The table lists the net spin moment per atom and band gap of 8 crystals that contain oxygen, calculated with HSE06 in VASP. The structures are relaxed with PBE first and then used as they are.

| crystal | net moment per atom (μB) | band gap (eV) |
|---|---|---|
| LaGdSeO2 (P3m1) | 1.40 | 3.351 |
| Cr2BiSbO6 (R3) | 0.60 | 1.830 |
| MnSO4 (Cmcm) | 0.83 | 5.010 |
| LiMnO2 (P-1) | 0.00 | 3.630 |
| LiMnAsO4 (Pnma) | 0.71 | 2.960 |
| VAsO4 (Cmcm) | 0.33 | 2.969 |
| Li6CoO4 (P4_2/nmc) | 0.27 | 4.026 |
| DyAlO3 (R-3c) | 1.00 | 4.905 |

The band gap gives no useful indication of the net spin moment per atom here. At 5.010 eV, the band gap of MnSO4 is the largest in the set. Cr2BiSbO6 has the smallest, 1.830 eV.